The minimum direct gaps of selected crystals that contain silicon, as calculated

For 11 crystals that contain silicon, we report the minimum direct gaps as obtained from calculations with optB88-vdW, run in VASP. The geometries come from an earlier relaxation with PBE and were kept as they were for the present calculations. The mean atomic mass in the table is not a result of the calculations but follows directly from the chemical formula.

```
crystal,structure,mean atomic mass (u),minimum direct gap (eV)
Si7Ge,Pm,33.65,0.53
Si9Sn,Cm,37.15,0.64
GaCuSiO4,Cc,32.19,1.08
SiGe,zinc blende,50.36,1.17
Si5Ge,P3m1,35.51,1.37
SiO2,fluorite,20.03,2.08
Zr3Si3N8,P-6,33.57,2.17
Si3Ge2SnN8,Pm,32.88,2.32
ZrSiO4,P-4m2,30.55,2.44
SiC,P6_3mc,20.05,3.49
SiO2,P3_221,20.03,5.81
```

Across the table, crystals with a larger minimum direct gap tend to have a lower mean atomic mass, although the trend is not strict. Set against Si7Ge, SiGe breaks the pattern: with 1.17 eV its minimum direct gap is larger than the 0.53 eV of Si7Ge, but with 50.36 u its mean atomic mass is higher than the 33.65 u of Si7Ge.

Another case of this kind involves ZrSiO4 and SiO2 (fluorite). With 2.44 eV, the minimum direct gap of ZrSiO4 is larger than the 2.08 eV found for SiO2 (fluorite), and yet the mean atomic mass of ZrSiO4 (30.55 u) is higher than that of SiO2 (fluorite) (20.03 u). The minimum direct gap is largest for SiO2 (P3_221), with 5.81 eV, and smallest for Si7Ge, with 0.53 eV.